Calculated mean nearest-neighbour distance, density and minimum optical phonon frequency of crystals of three elements

We report the mean nearest-neighbour distance, density and minimum optical phonon frequency of 13 crystals of three elements. The values were obtained from SevenNet-l3i5+D3(BJ) calculations in SevenNet 0.13.0.

\begin{tabular}{lrrrr}
\hline
crystal & structure & mean nearest-neighbour distance (Å) & density (g/cm³) & min. optical phonon at Γ (cm⁻¹) \\
\hline
GaInSb2 & P-4m2 & 2.700 & 5.643 & 40.0 \\
GaCuBr4 & C2/m & 2.573 & 5.017 & -37.5 \\
HfSeS & P2\_1/m & 2.567 & 6.937 & 59.3 \\
Hf3TiS8 & P2/m & 2.488 & 5.586 & 53.4 \\
MoSeS & R3m & 2.450 & 6.274 & 172.3 \\
LaH2F & P6/mmm & 2.331 & 4.027 & -26.7 \\
Na3SbO4 & I-43m & 2.116 & 3.974 & -46.4 \\
Zr2GeO6 & P-3m1 & 2.111 & 6.116 & -162.6 \\
BaTiO3 & P4mm & 2.099 & 5.927 & -127.6 \\
Na3ZrF8 & Cmcm & 2.079 & 2.762 & 25.9 \\
Na2GeO2 & P2\_12\_12\_1 & 2.041 & 3.430 & 59.0 \\
ZrZnO3 & R3c & 2.021 & 5.692 & 80.8 \\
SeCO & R3m & 1.348 & 2.231 & 45.1 \\
\hline
\end{tabular}

MoSeS shows the highest minimum optical phonon frequency, 172.3 cm⁻¹. At the other end, Zr2GeO6 has the lowest minimum optical phonon frequency, -162.6 cm⁻¹. The data give no clear sign that the density depends on the minimum optical phonon frequency. A similar minimum optical phonon frequency does not guarantee a similar density. HfSeS and Na2GeO2 have a minimum optical phonon frequency of 59.3 cm⁻¹ and 59.0 cm⁻¹ but a density of 6.937 g/cm³ and 3.430 g/cm³.

The table reports imaginary phonon frequencies with a negative sign. Any such frequency implies that the structure is not stable in this form.